**Table of lattice parameter a and minimum direct gap for crystals of space group P4_32_12**

The table lists the lattice parameter a and minimum direct gap of 6 crystals of space group P4_32_12, as calculated with PBE in Quantum ESPRESSO. Values of the mean atomic mass derive from the formula rather than from the calculations.

<table>
<tr><th>crystal</th><th>a (Å)</th><th>minimum direct gap (eV)</th><th>mean atomic mass (u)</th></tr>
<tr><td>SiO2</td><td>5.082</td><td>5.5</td><td>20</td></tr>
<tr><td>TeO2</td><td>4.985</td><td>2.8</td><td>53</td></tr>
<tr><td>CO2</td><td>4.076</td><td>6.8</td><td>15</td></tr>
<tr><td>C</td><td>3.801</td><td>5.5</td><td>12</td></tr>
<tr><td>Ge</td><td>6.013</td><td>0.3</td><td>73</td></tr>
<tr><td>Si</td><td>5.675</td><td>1.4</td><td>28</td></tr>
</table>

The largest minimum direct gap in the table is found for CO2 (6.8 eV), the smallest for Ge (0.3 eV). Where the minimum direct gap is larger, the mean atomic mass is usually lower. This does not hold for TeO2 and Si. The minimum direct gap of TeO2 is larger, 2.8 eV against 1.4 eV, while its mean atomic mass is higher, 53 u against 28 u. For the 3 crystals that contain oxygen, the minimum direct gap averages 5.0 eV. The remaining crystals average 2.4 eV.